For 6 crystals that contain oxygen, we report the effective electron mass and band gap as obtained from calculations with LDA, run in SIESTA 5.4.2. The calculations start from crystal structures that had previously been relaxed with PBEsol. The mean atomic mass in the table is not a result of the calculations but follows directly from the chemical formula.

| crystal | electron mass (mₑ) | band gap (eV) | mean atomic mass (u) |
|---|---|---|---|
| ScGaCu2O4 (P312) | 0.580 | 1.72 | 38.22 |
| ZrHfO4 (Pmmm) | 0.733 | 3.38 | 55.62 |
| ScTaPb2O6 (Pmm2) | 0.318 | 2.52 | 73.63 |
| ScIn3O6 (R3) | 0.263 | 2.07 | 48.54 |
| Hf3TiO8 (P-43m) | 1.984 | 3.36 | 59.28 |
| BaHf2PbO6 (P4/mmm) | 0.853 | 3.35 | 79.75 |

Across the table, crystals with a larger effective electron mass tend to have a larger band gap as well, although the trend is not strict. One departure from this trend is ScGaCu2O4: its effective electron mass of 0.580 mₑ is larger than that of ScTaPb2O6 (0.318 mₑ), yet its band gap, 1.72 eV, is smaller than the 2.52 eV of ScTaPb2O6.

The mean band gap is 2.10 eV among the 3 crystals that contain scandium and 3.36 eV among the rest. The band gap is largest for ZrHfO4, with 3.38 eV, and smallest for ScGaCu2O4, with 1.72 eV.